This memo covers 11 crystals that contain gallium. For each, volume per atom and minimum direct gap were calculated with LDA, using CP2K 2026.2.

| crystal | volume per atom (Å³) | minimum direct gap (eV) |
|---|---|---|
| GaP (zinc blende) | 19.714 | 1.75 |
| YGaN2 (I4_1/amd) | 11.989 | 1.56 |
| YGa5N6 (P3m1) | 12.142 | 1.72 |
| ScAl4GaN6 (Cm) | 10.891 | 3.66 |
| AlGa3P4 (R3m) | 19.789 | 1.67 |
| Ga2SiGeO7 (Cm) | 10.524 | 3.42 |
| Al2GaBP4 (Pmm2) | 17.569 | 0.67 |
| Al2GaN3 (Immm) | 8.472 | 2.73 |
| Y2Al2GaN5 (R3m) | 13.138 | 2.25 |
| AlGaIn4Se3S3 (Cm) | 22.962 | 1.39 |
| GaInAsP (R3m) | 23.555 | 0.29 |

The volume per atom ranges from 8.472 Å³ for Al2GaN3 to 23.555 Å³ for GaInAsP. Crystals with a larger minimum direct gap mostly have a smaller volume per atom.

Compare GaP and YGaN2. Minimum direct gap: 1.75 eV and 1.56 eV. Volume per atom: 19.714 Å³ and 11.989 Å³. So GaP has the larger minimum direct gap but the larger volume per atom. GaP (1.75 eV) and YGa5N6 (1.72 eV) are close in minimum direct gap. Their volume per atom values, 19.714 Å³ and 12.142 Å³, are well apart.